The following table collects calculated values of the density, mean nearest-neighbour distance and formation energy for 10 crystals of three elements. Each value was obtained with PET-OMat-S, as implemented in UPET 0.3.1.

```
crystal   structure  density (g/cm³)  mean nearest-neighbour distance (Å)  formation energy (eV/atom)
TaMoN        P4/nmm            12.85                               2.1994                      -0.779
AgPSe          Pnma             5.15                               2.3168                      -0.060
Cr6GeSn       P-3m1             7.87                               2.4822                       0.179
Pd2SiGe        P4mm             8.52                               2.5259                      -0.427
Co2CuAg3       P2/m             9.50                               2.5975                       0.355
VMoGe4         Cmme             7.99                               2.6784                      -0.128
Sc4CoIr7       C2/m            13.31                               2.6871                      -0.713
Al2InSb3      I-4m2             4.59                               2.7335                      -0.124
BaGa2Te4       Cccm             5.06                               2.8032                      -0.796
Ta2Nb3Mo      P-3m1            11.44                               2.8247                      -0.025
```

The formation energy ranges from -0.796 eV/atom for BaGa2Te4 to 0.355 eV/atom for Co2CuAg3. In this table, the density and the formation energy show no clear relation. The density hardly separates AgPSe (5.15 g/cm³) from BaGa2Te4 (5.06 g/cm³). The formation energy does, with -0.060 eV/atom against -0.796 eV/atom.